**Calculated maximum shift of a host atom, outward shift of the neighbours and defect formation energy of point defects in crystals that contain osmium**

For each of the 11 point defects in crystals that contain osmium below, the maximum shift of a host atom, outward shift of the neighbours and defect formation energy were calculated with PET-MAD-S 1.6, using UPET 0.3.1.

| crystal | crystal structure | defect | max. shift of a host atom (Å) | mean outward shift of neighbours (Å) | defect formation energy (eV) |
|---|---|---|---|---|---|
| TiOsP | P-62m | P vacancy (next to 3 Os and 6 Ti), cell of 26 atoms | 0.428 | -0.067 | 3.8 |
| CsOs2O6 | Fd-3m | Cs vacancy, cell of 35 atoms | 0.153 | 0.049 | 3.7 |
| Os | hcp | Os vacancy, cell of 35 atoms | 0.031 | -0.006 | 3.1 |
| LaOs4As12 | Im-3 | As vacancy, cell of 33 atoms | 0.208 | 0.134 | 3.0 |
| TiOs | CsCl type | Os vacancy, cell of 31 atoms | 0.053 | -0.053 | 2.5 |
| ThOsSi3 | I4mm | Os vacancy, cell of 24 atoms | 0.191 | -0.151 | 2.3 |
| Al4RuOs | C2/m | Al vacancy (next to 9 Al, 3 Os and 2 Ru), cell of 35 atoms | 0.267 | -0.041 | 2.1 |
| Li2IrOsO6 | R-3 | Ir vacancy, cell of 39 atoms | 1.295 | 0.159 | 1.7 |
| Zr2CuOs | P4/mmm | Os vacancy, cell of 31 atoms | 0.066 | -0.064 | 1.6 |
| OsB2 | Pmmn | B vacancy, cell of 23 atoms | 0.079 | -0.064 | 1.4 |
| Cd3Os4Si3 | C2/m | Cd vacancy (next to 4 Cd and 8 Os), cell of 29 atoms | 1.082 | -0.163 | 0.6 |

In this table there is no clear relation between the defect formation energy and the maximum shift of a host atom.

The defects are neutral, and their energies are for atoms exchanged with the pure elements.